Calculations with PBE+D3(BJ), run in VASP, provide the mean nearest-neighbour distances of the 9 crystals of three elements below. The calculations do not produce the mean atomic mass. The formula alone determines it.

| crystal | structure | mean nearest-neighbour distance (Å) | mean atomic mass (u) |
|---|---|---|---|
| AlB7N8 | Cm | 1.463 | 13 |
| AlB4As5 | Fmm2 | 2.135 | 44 |
| Zn5CdS6 | Amm2 | 2.247 | 53 |
| NbVSe5 | Pm | 2.315 | 77 |
| WMoS4 | Pm | 2.401 | 68 |
| VSnS4 | P-3m1 | 2.470 | 50 |
| HfSn3Se8 | P-4m2 | 2.638 | 97 |
| TaTeSe | P3m1 | 2.677 | 129 |
| SnTeS | P-3m1 | 2.773 | 93 |

As a rule, the mean nearest-neighbour distance is larger where the mean atomic mass is higher, with some exceptions. Against the trend, the mean nearest-neighbour distance of NbVSe5 is smaller than that of VSnS4, 2.315 Å against 2.470 Å, although its mean atomic mass is higher, 77 u against 50 u. The mean nearest-neighbour distance ranges from 1.463 Å for AlB7N8 to 2.773 Å for SnTeS.